For 15 films that contain iodine, VASP 6.6.1 calculations at the HSE06 level give the electron affinity and minimum direct gap shown below. Structural relaxation used a different method, PBE.

| crystal | crystal structure | film | electron affinity (eV) | minimum direct gap (eV) |
|---|---|---|---|---|
| Mg2AsI(11-20) | R3m | 8.8 Å | 3.53 | 2.084 |
| BiSeI(010) | Pnma | 6.3 Å | 3.94 | 2.133 |
| Hg2As3I(001) | C2/c | 4.2 Å | 3.53 | 2.163 |
| Cu2HgI4(101) | I-42m | 5.6 Å | 3.90 | 2.351 |
| Cu3I2Br(100) | Imm2 | 6.3 Å | 3.77 | 2.383 |
| CuI(10-10) | wurtzite | 14.9 Å | 2.88 | 2.783 |
| CsI3(001) | Pnma | 15.7 Å | 3.96 | 2.852 |
| TlI(001) | rock salt | 7.1 Å | 2.36 | 3.550 |
| Na3I2Cl(11-20) | P-3m1 | 6.6 Å | 2.18 | 4.080 |
| CsI(110) | CsCl type | 13.2 Å | 1.37 | 4.277 |
| K2IBr(110) | P4/mmm | 14.8 Å | 1.68 | 4.300 |
| Na3ICl2(11-20) | P-3m1 | 8.5 Å | 1.99 | 4.375 |
| Li2ICl(11-20) | R-3m | 10.0 Å | 1.90 | 4.553 |
| Li2HIO(001) | Pnma | 6.6 Å | 1.82 | 4.943 |
| LiI(10-10) | wurtzite | 7.9 Å | 1.88 | 5.445 |

The largest minimum direct gap belongs to LiI(10-10) (5.445 eV), the smallest to Mg2AsI(11-20) (2.084 eV). The electron affinity is mostly smaller where the minimum direct gap is larger.

Compare CsI3(001) with Mg2AsI(11-20). With 2.852 eV, CsI3(001) has the larger minimum direct gap (against 2.084 eV), yet its electron affinity of 3.96 eV is larger than the 3.53 eV of Mg2AsI(11-20). Mean minimum direct gap: 4.980 eV for the 3 crystals that contain lithium, 3.111 eV for the rest.